## Crystals that contain tellurium: density and mean nearest-neighbour distance

Each row is one of 9 crystals that contain tellurium. The columns hold density and mean nearest-neighbour distance. The values come from PET-MAD-S 1.6+D3(BJ) calculations run in UPET.

| crystal | structure | density (g/cm³) | mean nearest-neighbour distance (Å) |
|---|---|---|---|
| W3TeS5 | Cm | 8.003 | 2.4372 |
| Ga3Te2Se | C2/m | 5.189 | 2.4999 |
| SiTe2 | P4_12_12 | 4.822 | 2.5076 |
| MoTeS | P6_3mc | 6.705 | 2.5186 |
| Mo2TeSe3 | P3m1 | 7.059 | 2.5608 |
| CdCu2GeTe4 | Fmm2 | 6.069 | 2.5979 |
| NaGaTe2 | I-42d | 4.399 | 2.7313 |
| Bi4Te3S3 | Cm | 7.258 | 2.9158 |
| BiSbTe3 | P2/m | 6.975 | 3.0443 |

No clear trend links density and mean nearest-neighbour distance in these data. The mean nearest-neighbour distance ranges from 2.4372 Å for W3TeS5 to 3.0443 Å for BiSbTe3.